We calculated the band gaps of 7 crystals of three elements with LDA+U, using SIESTA 5.4.2. The values are collected below. The crystal structures were relaxed beforehand with rev-vdW-DF2. Mean atomic masses come directly from the formulas, not from the calculations.

```
crystal          mean atomic mass (u)  band gap (eV)
TiGeO3 (R-3)                    33.70            1.4
BiFeO3 (P4mm)                   62.56            1.5
NiCl2O8 (R-3)                   23.42            3.2
Li2Mg3F8 (R-3m)                 18.37            6.7
Li2Mn3F8 (R-3m)                 25.44            2.9
V2Sn3O8 (C2)                    45.08            2.1
Li2Ni3F8 (R-3m)                 26.30            3.9
```

Sorting by band gap roughly reverses the order by mean atomic mass: a larger band gap mostly goes with a lower mean atomic mass. An exception appears with BiFeO3, whose band gap of 1.5 eV exceeds that of TiGeO3 (1.4 eV). Its mean atomic mass, 62.56 u, is nevertheless higher than that of TiGeO3, 33.70 u. The 4 crystals that contain oxygen have a mean band gap of 2.0 eV, the others one of 4.5 eV.